# Table of basal-plane lattice thermal conductivity at 300 K, band gap, volume per atom and maximum zone-centre phonon frequency without LO shift for crystals of space group P4_2/mnm

8 crystals of space group P4_2/mnm with their basal-plane lattice thermal conductivity at 300 K, band gap, volume per atom and maximum zone-centre phonon frequency without LO shift, calculated with PBEsol in the unnamed code.

```
crystal  basal-plane lattice thermal conductivity at 300 K (W/(m K))  band gap (eV)  volume per atom (Å³)  max. phonon at Γ, no LO shift (cm⁻¹)
MgSe                                                             6.0           2.50                 27.29                                   309
MgTe                                                             2.9           2.34                 34.85                                   273
Ga3Fe                                                            6.5           0.37                 15.40                                   346
GaN                                                            125.1           1.87                 11.91                                   730
MgS                                                             13.2           3.28                 23.53                                   364
MgO                                                             62.4           3.36                 12.43                                   603
Ga3Os                                                            6.8           0.60                 17.66                                   307
Ga3Ru                                                            6.1           0.32                 17.35                                   316
```

MgTe has the largest volume per atom (34.85 Å³), and GaN has the smallest volume per atom (11.91 Å³). Where maximum zone-centre phonon frequency without LO shift is higher, volume per atom is mostly smaller. An exception is MgS: its maximum zone-centre phonon frequency without LO shift is higher than that of Ga3Ru (364 cm⁻¹ against 316 cm⁻¹), yet its volume per atom is larger (23.53 Å³ against 17.35 Å³). Averaged over the 4 crystals that contain gallium, volume per atom is 15.58 Å³. The remaining crystals average 24.52 Å³.